The table below lists the change in volume per atom, distance to the site's neighbours and density of states near the Fermi level of 10 titanium-doped crystals. All values were calculated with r2SCAN in VASP 6.6.1.

| crystal | crystal structure | defect | change in volume (%) | mean distance to neighbours (Å) | DOS within 0.4 eV of the Fermi level (states/eV per atom) |
|---|---|---|---|---|---|
| Zr | hcp | Ti-doped, cell of 36 atoms | −0.70 | 3.17 | 1.05 |
| Hf3Si2 | P4/mbm | Ti-doped, cell of 30 atoms | −0.80 | 2.71 | 0.63 |
| LiSc2Pt | Heusler | Ti-doped, cell of 32 atoms | −0.90 | 2.77 | 0.60 |
| ScAl | CsCl type | Ti-doped, cell of 32 atoms | −1.12 | 2.85 | 0.50 |
| Ta2NbIr | Heusler | Ti-doped, cell of 32 atoms | −0.34 | 2.79 | 0.48 |
| AlNi | CsCl type | Ti-doped, cell of 32 atoms | 2.70 | 2.61 | 0.48 |
| Nb2C | CdI2 type | Ti-doped, cell of 27 atoms | −0.46 | 2.18 | 0.45 |
| Zr3HfCN3 | Pmmm | Ti-doped, cell of 32 atoms | −0.81 | 2.27 | 0.30 |
| V2AlO4 | Imma | Ti-doped, cell of 28 atoms | 0.62 | 2.04 | 0.25 |
| LiMgPtSn | F-43m | Ti-doped, cell of 32 atoms | −0.45 | 2.74 | 0.25 |

The crystals Ti-doped Hf3Si2 and Ti-doped LiMgPtSn had nearly the same distance to the site's neighbours (2.71 Å and 2.74 Å) but clearly different values of density of states near the Fermi level (0.63 states/eV per atom and 0.25 states/eV per atom). The distance to the site's neighbours and the density of states near the Fermi level tended to rise together: where the distance to the site's neighbours was larger, the density of states near the Fermi level was usually higher as well. This did not hold for Ti-doped Ta2NbIr and Ti-doped Hf3Si2. The distance to the site's neighbours of Ti-doped Ta2NbIr, 2.79 Å, exceeded that of Ti-doped Hf3Si2, 2.71 Å, but the density of states near the Fermi level of Ti-doped Ta2NbIr was lower, at 0.48 states/eV per atom against 0.63 states/eV per atom. The tendency was also broken by Ti-doped LiMgPtSn, whose distance to the site's neighbours of 2.74 Å was larger than the 2.18 Å of Ti-doped Nb2C, even though its density of states near the Fermi level was lower, at 0.25 states/eV per atom compared with 0.45 states/eV per atom for Ti-doped Nb2C.